Using the unnamed code and r2SCAN, I worked out the band gap, formation energy and mean nearest-neighbour distance of 8 crystals of space group P1 that contain carbon. The results are gathered in the table.

| crystal | band gap (eV) | formation energy (eV/atom) | mean nearest-neighbour distance (Å) |
|---|---|---|---|
| TiTaNbCN2 | 0.0 | -1.04 | 2.0870 |
| Ta5NbC2N | 0.0 | -0.80 | 2.1672 |
| Si6GeSnC4 | 0.0 | 0.26 | 2.0035 |
| Si3CO8 | 6.6 | -2.45 | 1.5140 |
| Li2SeC2SN2 | 4.5 | -0.39 | 1.4951 |
| Ta5NbCN2 | 0.0 | -0.94 | 2.1608 |
| Si14Ge4SnC | 0.5 | 0.10 | 2.2563 |
| B3PC6N2 | 2.0 | 0.04 | 1.5902 |

Si14Ge4SnC has the largest mean nearest-neighbour distance here (2.2563 Å), while Li2SeC2SN2 sits at the other end with 1.4951 Å. I see a general tendency for the band gap to be smaller when the mean nearest-neighbour distance is larger. It is a tendency, not a law. The tendency does not hold for Si14Ge4SnC compared with TiTaNbCN2. Although the mean nearest-neighbour distance of Si14Ge4SnC is larger (2.2563 Å against 2.0870 Å), its band gap, 0.5 eV, is larger than the 0.0 eV of TiTaNbCN2.